We calculated the elastic constant C12, Poisson's ratio and lattice parameter a of 16 crystals of space group Pm-3m that contain carbon with PET-OMAD-S, using UPET 0.3.1, and collect the results here.

| crystal | C12 (GPa) | Poisson's ratio | a (Å) |
|---|---|---|---|
| Y3AlC | 29 | 0.17 | 4.8376 |
| Sc3AlC | 37 | 0.17 | 4.4671 |
| Sc3GaC | 35 | 0.18 | 4.4318 |
| Sc3InC | 43 | 0.18 | 4.5023 |
| Y3InC | 35 | 0.19 | 4.8651 |
| Lu3TlC | 36 | 0.20 | 4.7236 |
| Hf4C3N | 90 | 0.21 | 4.5805 |
| HfTi3CN3 | 95 | 0.23 | 4.3141 |
| Ti4C3N | 122 | 0.24 | 4.2676 |
| Zr4CN3 | 95 | 0.25 | 4.5802 |
| HfTa3C4 | 118 | 0.27 | 4.4749 |
| Ti3InC | 78 | 0.27 | 4.1991 |
| Nb4C3N | 123 | 0.28 | 4.4333 |
| YRh3C | 146 | 0.33 | 4.1188 |
| Ta3InC | 138 | 0.37 | 4.2922 |
| Ta3AlC | 146 | 0.37 | 4.2385 |

Crystals that contain tantalum, 3 in this table, average 0.34 in Poisson's ratio, while the others average 0.22. If you sort the crystals by elastic constant C12, the Poisson's ratio mostly increases along with it, though a few crystals break the pattern. The trend does not hold for Sc3AlC and Y3InC. With 37 GPa against 35 GPa, Sc3AlC has the higher elastic constant C12, and still its Poisson's ratio, at 0.17, is lower than that of Y3InC, at 0.19. HfTi3CN3 and Ti3InC also go against the tendency. The elastic constant C12 of HfTi3CN3 is higher (95 GPa against 78 GPa), but its Poisson's ratio (0.23) is lower than that of Ti3InC (0.27).